Crystals of space group P-4m2: band gaps

The table holds 10 crystals of space group P-4m2. It lists their band gaps. Elk 10.4.9 was used to compute these with LDA. The structures used here come from a relaxation with PBEsol. Mean atomic mass is taken from the formula. It is not part of the computed results.

| crystal | mean atomic mass (u) | band gap (eV) |
|---|---|---|
| Ga2SbP | 73.05 | 0.000 |
| B2SbAs | 54.58 | 0.796 |
| RbCaInP2 | 60.46 | 0.682 |
| ZnHgSe2 | 105.98 | 0.000 |
| In2SbAs | 106.58 | 0.000 |
| AlBP2 | 24.93 | 0.529 |
| GaInAs2 | 83.60 | 0.000 |
| AlBN2 | 16.45 | 2.966 |
| SiSnC2 | 42.70 | 1.114 |
| AlBAs2 | 46.91 | 0.601 |

The series AlBN2 2.966 eV, AlBP2 0.529 eV, AlBAs2 0.601 eV replaces one element by the next in its group. The band gap shows no steady direction. The band gap mostly falls as the mean atomic mass grows. A few crystals may break this pattern. Compare B2SbAs with AlBP2. The mean atomic mass is higher for B2SbAs, at 54.58 u against 24.93 u. The band gap of B2SbAs, 0.796 eV, is nevertheless larger than that of AlBP2, 0.529 eV.